**Table of lattice parameters a for crystals of space group I-4m2 that contain arsenic**

For 17 crystals of space group I-4m2 that contain arsenic, the table gives the lattice parameters a as calculated with PET-OMAD-S+D3(BJ). The calculations were run in UPET 0.3.1. The mean atomic mass is taken from the formula of each crystal and does not come from the calculations.

| crystal | a (Å) | mean atomic mass (u) |
|---|---|---|
| RbMg2AsSe | 4.605 | 58 |
| Al2InSb2As | 4.265 | 81 |
| In5SbAs2P2 | 4.252 | 91 |
| Al2GaSb2As | 4.183 | 74 |
| Al2InSbAs2 | 4.175 | 73 |
| Al2GaSbAs2 | 4.076 | 66 |
| Al2InAs3 | 4.066 | 66 |
| Ga4InAs5 | 4.015 | 77 |
| Al2GaAs3 | 3.975 | 58 |
| Al5SbAs2P2 | 3.974 | 47 |
| Ga5SbAs2P2 | 3.956 | 68 |
| Al2BSb2As | 3.945 | 64 |
| AlGa2As2P | 3.916 | 58 |
| Al2BSbAs2 | 3.804 | 56 |
| Al2BAs3 | 3.725 | 48 |
| AlGa2As2N | 3.693 | 55 |
| B5SbAs2P2 | 3.335 | 39 |

- As a general tendency, the lattice parameter a and the mean atomic mass rise together: crystals whose lattice parameter a is larger usually have a higher mean atomic mass.
- Ga4InAs5 and RbMg2AsSe are one counterexample. The lattice parameter a of RbMg2AsSe (4.605 Å) is larger than that of Ga4InAs5 (4.015 Å), but the mean atomic mass of RbMg2AsSe (58 u) is lower than that of Ga4InAs5 (77 u).
- The lattice parameter a ranges from 3.335 Å for B5SbAs2P2 to 4.605 Å for RbMg2AsSe.
- For Ga4InAs5 the lattice parameter a is 4.015 Å, and for Al5SbAs2P2 it is 3.974 Å, which is almost the same. The mean atomic mass, on the other hand, is 77 u for Ga4InAs5 and 47 u for Al5SbAs2P2.